The data set covers 8 crystals of space group Immm. For each of them it gives the entropy at 298 K and band gap, calculated with PBEsol using Quantum ESPRESSO.

| crystal | entropy at 298 K (J/(K·mol of atoms)) | band gap (eV) |
|---|---|---|
| Cu2Pt | 34.65 | 0.00 |
| VPt2 | 34.28 | 0.00 |
| Ca5Se4S | 33.81 | 1.88 |
| NiCu2 | 29.07 | 0.00 |
| NaO | 24.00 | 1.89 |
| Sn3PbO8 | 20.07 | 0.18 |
| SiSn3O8 | 16.37 | 1.41 |
| SiGe3O8 | 12.69 | 2.28 |

Across the table, a lower entropy at 298 K is mostly found in crystals whose band gap is larger. Not every pair follows this. Ca5Se4S has a larger band gap than Sn3PbO8, 1.88 eV against 0.18 eV, yet its entropy at 298 K is higher: 33.81 J/(K·mol of atoms) against 20.07 J/(K·mol of atoms). Averaged over the 4 crystals that contain oxygen, the entropy at 298 K is 18.28 J/(K·mol of atoms), against 32.95 J/(K·mol of atoms) for the rest.